Using the unnamed code with r2SCAN, we calculated the density and minimum direct gap of 14 crystals of two elements. The table summarizes the values.

```
crystal,structure,density (g/cm³),minimum direct gap (eV)
SiGe,Pmma,3.92,0.80
HfC,P3m1,10.06,1.06
AlSb,P4_2/mnm,3.99,1.30
SrS3,Aea2,3.03,1.32
Au2O3,Fdd2,11.08,1.59
ZnSe,P6_3mc,5.27,1.88
CaC2,I4/mmm,2.23,2.72
MgTe,wurtzite,3.73,3.16
BAs,zinc blende,5.20,3.44
TiO2,C2/c,2.74,4.05
Sc2O3,Pna2_1,3.72,4.80
SiO2,Pna2_1,2.26,6.46
SiO2,P6_522,1.85,6.53
SiO2,I-42d,2.23,6.57
```

At the upper end of the density values is Au2O3, with 11.08 g/cm³. At the lower end is SiO2 (P6_522), with 1.85 g/cm³. The minimum direct gap and the density mostly move in opposite directions. A crystal with a larger minimum direct gap usually has a lower density. Compare BAs and SrS3: the minimum direct gap is larger for BAs (3.44 eV as opposed to 1.32 eV), yet the density of BAs is higher, at 5.20 g/cm³ against 3.03 g/cm³.